Table 1 lists the density, Poisson's ratio and transverse speed of sound of 6 crystals of space group C2, calculated at the LDA level with CP2K.

```
crystal,density (g/cm³),Poisson's ratio,transverse speed of sound (km/s)
Cd2AsP3,4.953,0.2812,2.380
BPS2O2,2.660,0.1779,4.226
Cd2Sn2AsP3,5.227,0.2912,2.469
Al2GaAg3Se6,5.401,0.3660,1.909
Sn2CO6,5.417,0.3423,1.860
Cd2As3P,5.704,0.2960,2.053
```

Al2GaAg3Se6 shows the highest Poisson's ratio in the set, 0.3660, and BPS2O2 the lowest, 0.1779. Across the table, Poisson's ratio and transverse speed of sound broadly move in opposite directions. One departure from this trend involves Cd2Sn2AsP3 and Cd2AsP3: although the Poisson's ratio of Cd2Sn2AsP3 is higher (0.2912 versus 0.2812), its transverse speed of sound, 2.469 km/s, is higher than that of Cd2AsP3, 2.380 km/s.